Listed here are 7 crystals that contain oxygen with their band gaps, as calculated with RPBE in VASP. Unlike the other columns, the mean atomic mass comes from the formula and not from any calculation.

\begin{tabular}{lrr}
\hline
crystal & mean atomic mass (u) & band gap (eV) \\
\hline
SiO2 (P4\_32\_12) & 20.03 & 5.56 \\
SiO2 (I4\_122) & 20.03 & 4.89 \\
La2O3 (P-3m1) & 65.16 & 3.89 \\
CaO (R-3m) & 28.04 & 3.65 \\
SrO (rock salt) & 51.81 & 3.41 \\
MgVCl2O (Cm) & 32.43 & 0.60 \\
Ag2O (Pn-3m) & 77.25 & 0.00 \\
\hline
\end{tabular}

- The largest band gap in the table belongs to SiO2 (P4_32_12) (5.56 eV), the smallest to Ag2O (0.00 eV).
- Where one crystal has a higher mean atomic mass than another, its band gap is usually smaller.
- The band gap of La2O3 is larger than that of MgVCl2O (3.89 eV against 0.60 eV), even though La2O3 has the higher mean atomic mass (65.16 u against 32.43 u).

RPBE usually gives band gaps below the measured ones.